# Table: bulk modulus, Young's modulus and minimum optical phonon frequency of crystals that contain platinum

Below are 7 crystals that contain platinum. Their bulk modulus, Young's modulus and minimum optical phonon frequency come from calculations with MACE-MPA-0, run in MACE.

| crystal | structure | bulk modulus (GPa) | Young's modulus (GPa) | min. optical phonon at Γ (cm⁻¹) |
|---|---|---|---|---|
| Co4PdPt2Rh | P2/m | 214 | 266 | 22.2 |
| PdPt5SiGe2 | Amm2 | 197 | 104 | 46.1 |
| Al8Cu2AgPt | C222 | 114 | 90 | 56.8 |
| Al4CoPtRh2 | P4/mmm | 199 | 196 | 57.5 |
| AlInPt6 | P4/mmm | 204 | 176 | 66.9 |
| Cu5Pt | P2/m | 149 | 145 | 73.1 |
| PtRh2 | R32 | 232 | 224 | 80.2 |

The Young's modulus is highest for Co4PdPt2Rh (266 GPa) and lowest for Al8Cu2AgPt (90 GPa). On the whole, a higher Young's modulus goes with a higher bulk modulus in this table. A few crystals may not follow this. The tendency does not hold everywhere. Take Co4PdPt2Rh and PtRh2. The Young's modulus of Co4PdPt2Rh is 266 GPa and that of PtRh2 is 224 GPa, so Co4PdPt2Rh has the higher Young's modulus. Even so, the bulk modulus of Co4PdPt2Rh is lower than that of PtRh2, 214 GPa compared with 232 GPa. The 3 crystals that contain rhodium have a mean Young's modulus of 229 GPa. For the rest, the mean is 129 GPa.